### Calculated values of density and mean nearest-neighbour distance across crystals of two elements

We compute the density and mean nearest-neighbour distance of 9 crystals of two elements with r2SCAN50, using VASP, and collect the results in the table below. The mean atomic mass does not come from the calculations but follows directly from the formula.

| crystal | structure | density (g/cm³) | mean nearest-neighbour distance (Å) | mean atomic mass (u) |
|---|---|---|---|---|
| BN | zinc blende | 3.607 | 1.55 | 12.41 |
| Si3Ge | R3m | 3.234 | 2.34 | 39.22 |
| Si3Sn | R3m | 3.699 | 2.39 | 50.74 |
| BeTe | zinc blende | 5.155 | 2.43 | 68.31 |
| CaTe | zinc blende | 3.132 | 3.07 | 83.84 |
| InAs | zinc blende | 5.791 | 2.60 | 94.87 |
| ZnTe | zinc blende | 5.682 | 2.64 | 96.49 |
| CdTe | zinc blende | 5.810 | 2.81 | 120.00 |
| HgTe | zinc blende | 8.066 | 2.80 | 164.09 |

Of all entries, HgTe shows the highest density, at 8.066 g/cm³, while CaTe shows the lowest density, at 3.132 g/cm³. A higher density mostly goes with a higher mean atomic mass in this set.

One exception is BN: its density is higher than that of CaTe (3.607 g/cm³ against 3.132 g/cm³), yet its mean atomic mass is lower (12.41 u against 83.84 u). A larger volume per atom explains why CaTe is less dense than BN even with heavier atoms. Its 44.455 Å³ per atom exceeds the 5.712 Å³ of BN, and density depends on mean atomic mass divided by volume per atom. We split the table into the 5 crystals that contain tellurium and the others. Their mean density is 5.569 g/cm³ and 4.083 g/cm³, respectively.